The table below lists the defect formation energy, maximum shift of a host atom, outward shift of the neighbours and density of states near the Fermi level of 10 point defects in crystals that contain gallium, all calculated with r2SCAN in VASP 6.6.1.

| crystal | crystal structure | defect | defect formation energy (eV) | max. shift of a host atom (Å) | mean outward shift of neighbours (Å) | DOS within 0.4 eV of the Fermi level (states/eV per atom) |
|---|---|---|---|---|---|---|
| Ga2AsN | R3m | As vacancy, cell of 27 atoms | 0.55 | 0.45 | −0.205 | 0.10 |
| Al2Ga2SbN3 | Pm | Sb-on-Ga antisite (next to 1 N), cell of 32 atoms | 1.07 | 0.25 | −0.093 | 0.10 |
| Ga2InBi2Sb | P3m1 | Bi-on-In antisite, cell of 24 atoms | 1.35 | 0.23 | 0.167 | 0.14 |
| CaGa2Sb2 | R-3m | Ga vacancy, cell of 34 atoms | 1.77 | 1.17 | −0.487 | 0.20 |
| Li2Ga | Cmcm | Ga-on-Li antisite (8-fold site), cell of 36 atoms | −0.25 | 0.07 | −0.010 | 0.20 |
| KGa2In2 | I4/mmm | Ga-on-In antisite, cell of 25 atoms | 0.17 | 0.12 | −0.118 | 0.30 |
| GaIn3Sb4 | R3m | In vacancy (site 1 of 3), cell of 31 atoms | 2.66 | 0.39 | −0.328 | 0.31 |
| Hf4AlGaN2 | P-6m2 | Ga-on-Al antisite, cell of 32 atoms | −0.11 | 0.02 | −0.006 | 0.31 |
| Ga2InAu2 | P6_3/mmc | Au-on-In antisite, cell of 30 atoms | 0.85 | 0.04 | −0.010 | 0.33 |
| GaIn2Te3 | Immm | Te-on-In antisite, cell of 30 atoms | 1.21 | 0.14 | 0.091 | 0.38 |

Of the crystals listed, the Ga vacancy in CaGa2Sb2 has the largest maximum shift of a host atom (1.17 Å), while the smallest maximum shift of a host atom belongs to the Ga-on-Al antisite in Hf4AlGaN2 (0.02 Å). Sorting the crystals by defect formation energy reveals a general tendency for the maximum shift of a host atom to be larger where the defect formation energy is higher. Comparing the Bi-on-In antisite in Ga2InBi2Sb with the As vacancy in Ga2AsN shows a departure from the tendency: the Bi-on-In antisite in Ga2InBi2Sb has the higher defect formation energy (1.35 eV versus 0.55 eV) but the smaller maximum shift of a host atom (0.23 Å versus 0.45 Å). Taking the 4 crystals that contain antimony as one group, their mean maximum shift of a host atom comes to 0.51 Å, against 0.14 Å for all other crystals in the table. The energies listed are for neutral defects, where atoms are exchanged with the pure elements.